### Summary of gap between filled and empty levels and change in volume per atom for tellurium-doped crystals that contain sulfur

Listed below are 12 tellurium-doped crystals that contain sulfur together with their gap between filled and empty levels and change in volume per atom. These values were obtained from r2SCAN+rVV10 calculations in the unnamed plane-wave code.

```
crystal    crystal structure                      defect  gap between filled and empty levels (eV)  change in volume (%)
ZnS              zinc blende  Te-doped, cell of 32 atoms                                     1.555                  3.61
GeS2                P4_2/nmc  Te-doped, cell of 24 atoms                                     0.624                  3.57
WS2                 P6_3/mmc  Te-doped, cell of 24 atoms                                     0.117                  3.51
Cu3AsS4               Pmn2_1  Te-doped, cell of 32 atoms                                     0.000                  2.59
HfS3                  P2_1/m  Te-doped, cell of 32 atoms                                     1.167                  2.52
HfSnSe2S2               P3m1  Te-doped, cell of 24 atoms                                     0.605                  1.98
BiAs2S4                   P1  Te-doped, cell of 28 atoms                                     0.000                  1.77
Ga3Se2S                 P3m1  Te-doped, cell of 36 atoms                                     1.341                  1.43
HfS2               CdI2 type  Te-doped, cell of 27 atoms                                     1.537                  1.35
CuInS2                 I-42d  Te-doped, cell of 32 atoms                                     0.000                  1.05
SnS2               CdI2 type  Te-doped, cell of 27 atoms                                     1.252                  1.05
InS                     Pnnm  Te-doped, cell of 32 atoms                                     0.000                  1.02
```

For Te-doped ZnS and Te-doped HfS2, the gap between filled and empty levels differs only slightly (1.555 eV against 1.537 eV), whereas the change in volume per atom differs markedly (3.61 % against 1.35 %). The values of change in volume per atom do not follow those of gap between filled and empty levels in any recognizable pattern here.